**Table of minimum optical phonon frequency and density for crystals of three elements**

We ran SevenNet-0 calculations in SevenNet 0.13.0 for 10 crystals of three elements. The table shows the resulting minimum optical phonon frequency and density. The column for mean atomic mass comes from the formula alone.

\begin{tabular}{lrrr}
\hline
crystal & min. optical phonon at Γ (cm⁻¹) & mean atomic mass (u) & density (g/cm³) \\
\hline
KSbO2 (R-3m) & -195 & 48.2 & 4.7 \\
NaPt3C (P6/mmm) & -142 & 124.0 & 13.7 \\
Pb6Te5O (C2/m) & -122 & 158.1 & 7.9 \\
SrHfO3 (cubic perovskite) & -29 & 62.8 & 7.3 \\
SnSiO4 (I-4m2) & 14 & 35.1 & 5.0 \\
Mn3Ni2Pt3 (P4mm) & 49 & 108.4 & 13.3 \\
Mn2FeNi9 (P4/mmm) & 88 & 57.8 & 8.6 \\
LiNbO3 (R3c) & 134 & 29.6 & 4.4 \\
Ti6CN5 (Cmmm) & 163 & 30.8 & 5.3 \\
ScAlO3 (R3m) & 201 & 24.0 & 3.7 \\
\hline
\end{tabular}

Of all entries, ScAlO3 has the highest minimum optical phonon frequency, 201 cm⁻¹. KSbO2 has the lowest one, −195 cm⁻¹. The minimum optical phonon frequency and the mean atomic mass tend to move in opposite directions. Mn3Ni2Pt3 breaks the pattern when set beside KSbO2. Its minimum optical phonon frequency is higher (49 cm⁻¹ against −195 cm⁻¹). Its mean atomic mass, however, is higher (108.4 u against 48.2 u). Negative values in the phonon table stand for imaginary frequencies. An imaginary frequency means the structure is not stable in this form.